Debye temperature and elastic constant C12 of crystals of space group P3m1

Below are 10 crystals of space group P3m1. For each, the table gives Debye temperature and elastic constant C12 as calculated with PBEsol in the unnamed plane-wave code.

| crystal | elastic Debye temperature (K) | C12 (GPa) |
|---|---|---|
| Cd5HgSe3S3 | 189.00 | 44.82 |
| TaVMoP3 | 553.65 | 109.12 |
| Al2In4Sb5P | 223.46 | 36.22 |
| Zn5CdTe5S | 214.29 | 37.46 |
| Al6SbAs5 | 359.28 | 42.98 |
| Al6As5P | 393.22 | 52.09 |
| ScGaN2 | 518.31 | 116.85 |
| Cd3Te2Se | 165.98 | 34.04 |
| GaInSb2 | 213.58 | 32.43 |
| Hg4TeSe3 | 139.09 | 42.47 |

A higher elastic constant C12 mostly goes with a higher Debye temperature in this table. Compare Cd5HgSe3S3 with Al2In4Sb5P. Cd5HgSe3S3 has the higher elastic constant C12 (44.82 GPa against 36.22 GPa), but its Debye temperature is lower (189.00 K against 223.46 K).

Elastic constant C12 ranges from 32.43 GPa for GaInSb2 to 116.85 GPa for ScGaN2. Similar elastic constant C12 does not mean similar Debye temperature here. Al6SbAs5 and Hg4TeSe3 have 42.98 GPa and 42.47 GPa, but 359.28 K and 139.09 K.